**Crystals of space group P3m1: band gaps**

We calculated the band gaps of 9 crystals of space group P3m1 with PBE, using VASP 6.6.1. The results are shown in the table below. Before these calculations, the crystal structures had been relaxed with PBEsol. The mean atomic mass is given for reference. It follows from the formula and is not something the calculations produce.

```
crystal,mean atomic mass (u),band gap (eV)
AlBN2,16.5,4.2
Si2SnCO8,26.2,2.7
Si3SnC4,31.4,1.0
Si5PbC6,35.0,0.3
Mn2Fe3Co,56.1,0.0
HfTiNbN3,60.2,0.0
TaMoN2,76.2,0.0
AlIn2Sb3,103.7,0.1
Hg2SeS,128.1,0.0
```

In this table, a higher mean atomic mass mostly comes with a smaller band gap. We should read this as a tendency, since not every pair of crystals follows it. One exception is given by AlIn2Sb3 and Mn2Fe3Co, with values of mean atomic mass of 103.7 u and 56.1 u and values of band gap of 0.1 eV and 0.0 eV. Here the crystal with the higher mean atomic mass, AlIn2Sb3, has the larger band gap.